### Results for elemental crystals: elastic constant C12 and elastic constant C11

Listed here are the elastic constant C12 and elastic constant C11 of 11 elemental crystals. Each value was computed with PBE in GPAW 26.7.0.

\begin{tabular}{lrr}
\hline
crystal & C12 (GPa) & C11 (GPa) \\
\hline
Pd (bcc) & 174.3 & 148.9 \\
Co (bcc) & 223.0 & 195.6 \\
Cd (R-3m) & 40.0 & 63.5 \\
Hg (R-3m) & 13.0 & 17.1 \\
Sc (fcc) & 42.4 & 69.6 \\
Sb (Pm-3m) & 14.5 & 140.9 \\
Ca (bcc) & 17.9 & 14.2 \\
Ge (fcc) & 64.1 & 59.3 \\
Ta (P6/mmm) & 172.9 & 284.9 \\
Bi (fcc) & 51.2 & 49.2 \\
Au (bcc) & 139.8 & 130.3 \\
\hline
\end{tabular}

A higher elastic constant C11 goes with a higher elastic constant C12 in most cases here. Sb and Ge go against this. The elastic constant C11 of Sb is higher, 140.9 GPa against 59.3 GPa. Yet its elastic constant C12 is lower, 14.5 GPa against 64.1 GPa. Co has the highest elastic constant C12 in the table, 223.0 GPa. Hg has the lowest elastic constant C12, 13.0 GPa.